I ran PBEsol calculations in VASP for 10 crystals that contain indium, and the table collects the resulting mean nearest-neighbour distance and density. The mean atomic mass is not a result of the calculations. I read it off the formula.

```
crystal     structure  mean nearest-neighbour distance (Å)  density (g/cm³)  mean atomic mass (u)
In6Br3N         Fm-3m                               2.7482              5.0                 94.26
In4SbAs3        I-42m                               2.6609              5.6                100.73
InTlP2            R3m                               2.5603              6.0                 95.29
In2Ni2CuAg       Amm2                               2.5213              8.5                 86.41
Al2In4AsP5         Pm                               2.4492              4.3                 61.92
In4CuAg3S8         Pm                               2.3955              5.0                 68.93
Al4In2As5N       P3m1                               2.3513              4.5                 60.52
Ti3InN          Pm-3m                               2.2472              6.3                 54.49
LiInPb2O6       P-31m                               2.1154              8.0                 63.22
In2FeO4        spinel                               2.0569              6.5                 49.93
```

The largest mean nearest-neighbour distance in the table belongs to In6Br3N, at 2.7482 Å, and the smallest to In2FeO4, at 2.0569 Å. I see a general tendency for the mean atomic mass to be higher when the mean nearest-neighbour distance is larger. It is a tendency, not a law. The tendency does not hold for Al4In2As5N compared with LiInPb2O6. Although the mean nearest-neighbour distance of Al4In2As5N is larger (2.3513 Å against 2.1154 Å), its mean atomic mass, 60.52 u, is lower than the 63.22 u of LiInPb2O6.